Calculated values of density and volume per atom are reported here for 19 crystals that contain lanthanum. They were obtained with the unnamed plane-wave code at the PBE level. The mean atomic mass requires no calculation, being determined by the composition of each crystal.

| crystal | structure | mean atomic mass (u) | density (g/cm³) | volume per atom (Å³) |
|---|---|---|---|---|
| LaPt3P | P4/nmm | 151.02 | 13.39 | 18.7 |
| La3Ni2O7 | I4/mmm | 53.84 | 7.15 | 12.5 |
| La2FeCo2C | Immm | 77.26 | 7.10 | 18.1 |
| LaN | P4/nmm | 76.46 | 6.80 | 18.7 |
| LaRuPO | P4/nmm | 71.74 | 6.77 | 17.6 |
| La3YO6 | P3m1 | 60.16 | 6.27 | 15.9 |
| La6N | P4/mmm | 121.07 | 6.26 | 32.1 |
| La2O | P4/mbm | 97.94 | 5.79 | 28.1 |
| LaScN2 | P4/mmm | 52.97 | 5.68 | 15.5 |
| La2O3 | Pm-3m | 65.16 | 5.63 | 19.2 |
| La2AlF | P-3m1 | 80.95 | 5.50 | 24.4 |
| La3RuN4 | P4mm | 71.73 | 5.46 | 21.8 |
| La2Y2O | I4/mmm | 94.33 | 5.18 | 30.2 |
| La3N2 | I4/mmm | 88.95 | 5.00 | 29.5 |
| LaSiO | P4/mmm | 61.00 | 4.57 | 22.2 |
| LaTlCl4 | R-3m | 80.85 | 4.22 | 31.8 |
| LaYN2 | P6/mmm | 63.96 | 3.86 | 27.5 |
| La3MgTe2 | P6/mmm | 116.04 | 3.54 | 54.5 |
| RbLa2Cl2 | P6/mmm | 86.84 | 2.94 | 49.0 |

As a rule, though not in every case, the density is lower for crystals whose volume per atom is larger. La6N and LaSiO depart from this trend: La6N has the larger volume per atom (32.1 Å³ against 22.2 Å³), yet its density is higher (6.26 g/cm³ against 4.57 g/cm³). The mean atomic mass is 121.07 u for La6N and 61.00 u for LaSiO. This difference outweighs the larger volume per atom of La6N, which is why La6N is the denser crystal, density being the ratio of mean atomic mass to volume per atom. The volume per atom ranges from 12.5 Å³ for La3Ni2O7 to 54.5 Å³ for La3MgTe2.